### Table of calculated density of states near the Fermi level, density and lattice parameter c for crystals of space group P-6m2

Calculations with VASP at the revPBE level yielded the density of states near the Fermi level, density and lattice parameter c reported below for 6 crystals of space group P-6m2. The mean atomic mass is not a calculated result but follows directly from the chemical formula.

```
crystal    DOS within 0.2 eV of the Fermi level (states/eV per atom)  density (g/cm³)   c (Å)  mean atomic mass (u)
Mg2MoN2F                                                       0.413              4.5   8.849                  31.9
Mg2MoIN2                                                       0.469              5.1  11.495                  49.9
Mg2MoN2Cl                                                      0.491              4.2   9.650                  34.7
HfAlWC                                                         0.540             11.1  13.971                 100.3
TiAlWC                                                         0.555              8.2  13.693                  67.7
ZrAlWC                                                         0.563              8.5  14.035                  78.5
```

A larger lattice parameter c is mostly found in crystals whose mean atomic mass is also higher. This trend does not hold for every pair, however. Of HfAlWC and ZrAlWC, HfAlWC has the higher mean atomic mass (100.3 u against 78.5 u), yet its lattice parameter c (13.971 Å) is smaller than that of ZrAlWC (14.035 Å).

The 3 crystals that contain molybdenum have a mean lattice parameter c of 9.998 Å, while the remaining ones average 13.900 Å. Of all entries, ZrAlWC shows the largest lattice parameter c, 14.035 Å, and Mg2MoN2F the smallest, 8.849 Å. Replacing one element by its heavier group neighbour does not change the lattice parameter c in a consistent direction along the series TiAlWC 13.693 Å, ZrAlWC 14.035 Å, HfAlWC 13.971 Å.